Density of states near the Fermi level and mean nearest-neighbour distance calculated for crystals that contain tantalum

Listed below are the density of states near the Fermi level and mean nearest-neighbour distance of 9 crystals that contain tantalum. The values were calculated with SIESTA at the PBEsol level. The mean atomic mass is not a calculated result but follows directly from the chemical formula.

| crystal | structure | DOS within 0.2 eV of the Fermi level (states/eV per atom) | mean nearest-neighbour distance (Å) | mean atomic mass (u) |
|---|---|---|---|---|
| TaWO5 | Amm2 | 0.449 | 1.915 | 64 |
| Ta2NbC3 | I4/mmm | 0.277 | 2.210 | 82 |
| HfTa2WC4 | R3m | 0.300 | 2.218 | 97 |
| Ta2CO | P-6m2 | 0.042 | 2.230 | 97 |
| La2ScTa | Pmm2 | 1.321 | 3.201 | 126 |
| Ta2Si | I4/mcm | 0.558 | 2.588 | 130 |
| Ta2Ni | I4/mcm | 0.974 | 2.542 | 140 |
| Ta6GaPb | Pm-3 | 1.348 | 2.658 | 170 |
| HfTa | P4/mmm | 1.314 | 2.911 | 180 |

A broad positive correlation between mean atomic mass and mean nearest-neighbour distance is observed, with a higher mean atomic mass mostly going together with a larger mean nearest-neighbour distance. One counterexample is found in Ta2Ni, whose mean atomic mass is higher than that of La2ScTa (140 u against 126 u) while its mean nearest-neighbour distance is smaller (2.542 Å against 3.201 Å). With 3.201 Å, the mean nearest-neighbour distance of La2ScTa is the largest in the set. The smallest mean nearest-neighbour distance, 1.915 Å, is calculated for TaWO5.